**Mean nearest-neighbour distance, layer spacing and interlayer binding energy calculated for sheets that contain selenium**

For 18 sheets that contain selenium, the mean nearest-neighbour distance, layer spacing and interlayer binding energy were calculated with MACE-MPA-0+D3(BJ) using MACE and are given below.

```
crystal,form,mean nearest-neighbour distance (Å),layer spacing (Å),binding energy of the two layers (J/m²)
WSeS,"turned 180°, S over W",2.4533,6.53,0.516
WTeSe,"turned 180°, Se over a hollow",2.6095,6.57,0.602
SnSe2,"turned 180°, Se over Se",2.7195,6.70,0.232
MoSe2,"parallel, Se over Se",2.5333,6.96,0.313
MoTeSe,"parallel, Te over Se",2.6052,7.41,0.333
Ga2SeS,"turned 180°, S over a hollow",2.4089,7.89,0.293
Ga2TeSe,"turned 180°, Te over a hollow",2.5067,7.96,0.347
GaInSe2,"parallel, Se over Ga",2.5797,8.34,0.283
InSe,"turned 180°, Se over a hollow",2.6640,8.48,0.282
GaInSeS,"parallel, Se over S",2.5246,8.62,0.196
GaSe,"turned 180°, Se over Se",2.4612,9.00,0.168
GaInTeSe,"parallel, Se over Te",2.6396,9.04,0.210
ScSbTeSe2,"parallel, Te over a deeper Se",2.8020,9.51,0.501
InSbTe2Se,"turned 180°, Te over In",2.9241,9.64,0.453
BiSbTeSe2,"parallel, Se over Te",2.9075,9.64,0.385
BiSbTe2Se,"turned 180°, Te over Bi",2.9813,10.03,0.421
Sb2Te2Se,"turned 180°, Te over Se",2.9477,10.83,0.268
Bi2Te2Se,"turned 180°, Te over Te",3.0523,11.03,0.265
```

In this set, GaSe has the lowest interlayer binding energy, 0.168 J/m², and WTeSe the highest, 0.602 J/m². In this table, the layer spacing and the interlayer binding energy show no clear relation.